Values of distance to the site's neighbours and change in volume per atom in a set of point defects in crystals that contain gallium

All entries in the table come from SevenNet-0 calculations in SevenNet 0.13.0 and give the distance to the site's neighbours and change in volume per atom of 14 point defects in crystals that contain gallium.

| crystal | crystal structure | defect | mean distance to neighbours (Å) | change in volume (%) |
|---|---|---|---|---|
| AlGaIn2N4 | Pm | Si-doped, cell of 32 atoms | 1.79 | −1.574 |
| AlGa2N3 | Cm | 5.56% C | 1.95 | 0.726 |
| GaAlN2 | P3m1 | 4.17% C | 1.96 | 0.400 |
| Sc2GaInO6 | R3 | Ge-doped, cell of 40 atoms | 1.96 | −0.517 |
| Al2GaInO6 | R3 | Zn-doped, cell of 40 atoms | 2.14 | 1.124 |
| AlGaO3 | Cm | 16.7% Pb | 2.15 | 5.188 |
| La2AlGaO6 | R-3 | Pb-doped, cell of 40 atoms | 2.19 | 3.627 |
| Ga4InAs5 | I-4 | 25% Be | 2.31 | −5.753 |
| Ga5InN6 | P3m1 | As-doped, cell of 36 atoms | 2.39 | 4.586 |
| AlGa2As3 | I-4m2 | Ge-doped, −1.2% biaxial strain in the (001) plane, cell of 30 atoms | 2.50 | 0.125 |
| GaIn5N6 | Pmm2 | S-doped, cell of 24 atoms | 2.52 | 3.944 |
| Ga3Pt2 | P-3m1 | Cu-doped, cell of 30 atoms | 2.71 | −0.675 |
| GaAu | Pnma | 25% Si | 2.78 | −0.420 |
| GaInHgTe4 | I-4 | Cd-doped, cell of 35 atoms | 2.87 | −0.392 |

Within these crystals, the distance to the site's neighbours gives little guide to the change in volume per atom. Ga4InAs5 with 25% Be sits at the bottom of the change in volume per atom range with −5.753 %, and AlGaO3 with 16.7% Pb at the top with 5.188 %.